The table lists the volume per atom and density of 6 crystals of space group P4/mmm that contain arsenic, calculated with r2SCAN+rVV10 in VASP 6.6.1. The mean atomic masses listed are formula-based values, not calculation results.

| crystal | mean atomic mass (u) | volume per atom (Å³) | density (g/cm³) |
|---|---|---|---|
| Al2AsN | 36 | 13.5 | 4.4 |
| ScAlAs2 | 55 | 19.6 | 4.7 |
| GaAlAs2 | 62 | 18.4 | 5.6 |
| YAlAs2 | 66 | 22.1 | 5.0 |
| AlInAs2 | 73 | 20.6 | 5.9 |
| SbAs | 98 | 24.6 | 6.6 |

In most cases the mean atomic mass is higher where the volume per atom is larger. ScAlAs2 deviates from this trend: its volume per atom (19.6 Å³) exceeds that of GaAlAs2 (18.4 Å³), yet its mean atomic mass (55 u) is lower than that of GaAlAs2 (62 u).